Below are the band gap and minimum optical phonon frequency of 8 crystals that contain magnesium, all computed with r2SCAN using VASP.

| crystal | band gap (eV) | min. optical phonon at Γ (cm⁻¹) |
|---|---|---|
| Mg2Ni (antifluorite) | 0.0 | 211.22 |
| MgTi3 (Cu3Au type) | 0.0 | 169.33 |
| KMgAs (P4/nmm) | 1.8 | 102.53 |
| MgCuP (P4/nmm) | 0.4 | 100.19 |
| MgCd2O3 (P3m1) | 0.7 | 39.11 |
| Mg3P2 (Pn-3m) | 1.4 | 36.17 |
| MgHfO3 (R3m) | 2.5 | -71.25 |
| MgHfO3 (cubic perovskite) | 1.5 | -262.21 |

- The 3 crystals that contain oxygen have a mean band gap of 1.6 eV, the others one of 0.7 eV.
- Where the band gap is larger, the minimum optical phonon frequency is usually lower.
- KMgAs goes against this: its band gap is larger than that of MgCd2O3 (1.8 eV against 0.7 eV), yet its minimum optical phonon frequency is higher (102.53 cm⁻¹ against 39.11 cm⁻¹).

In this table a negative frequency denotes an imaginary mode. Its presence means the structure is unstable as given.